Below are the elastic constant C13, elastic constant C44 and shear modulus of 18 crystals that contain rhenium. Each value was computed with PET-OMat-S in UPET.

| crystal | C13 (GPa) | C44 (GPa) | shear modulus (GPa) |
|---|---|---|---|
| ReW2O9 (P4/mmm) | 38.98 | 71.4 | 127.9 |
| FeRe3Si4 (R3) | 141.68 | 90.8 | 95.2 |
| TiTaRe2 (P4mm) | 179.21 | 110.9 | 105.6 |
| Re3P (I-42m) | 180.38 | 71.0 | 88.7 |
| TaAl10Re (P312) | 69.91 | 100.9 | 89.5 |
| Hf6Ga2Re (P-62m) | 100.71 | 69.4 | 39.5 |
| GaTlCo4Re2 (R-3m) | 123.87 | 48.1 | 47.7 |
| ReMoO6 (P4/mbm) | 24.74 | 65.5 | 115.3 |
| VIr6Re (P-6m2) | 197.14 | 170.5 | 195.8 |
| Na2Re2AsP (P4mm) | 38.39 | 27.3 | 26.3 |
| Mn3Pt2Re3 (P-6m2) | 177.36 | 126.7 | 118.9 |
| ZrHfTi2Re8 (P3m1) | 196.66 | 44.1 | 58.2 |
| RuRe (P3m1) | 186.04 | 164.1 | 158.1 |
| Re2MoO9 (P4/mmm) | 49.81 | 73.8 | 124.3 |
| TiRe2 (P6_3/mmc) | 200.80 | 32.6 | 51.4 |
| Re5Mo3 (P4/mmm) | 253.50 | 112.0 | 95.0 |
| Co3Pt2Re3 (P-6m2) | 153.05 | 104.3 | 115.5 |
| MnAl2ReSn2 (P-4m2) | 60.18 | 51.1 | 51.2 |

In most of the table, where the shear modulus is higher, the elastic constant C44 is higher as well. ReW2O9 and Re5Mo3 run against this tendency. Although the shear modulus of ReW2O9 is higher, 127.9 GPa as against 95.0 GPa, its elastic constant C44 (71.4 GPa) is lower than that of Re5Mo3 (112.0 GPa). The shear modulus ranges from 26.3 GPa for Na2Re2AsP to 195.8 GPa for VIr6Re.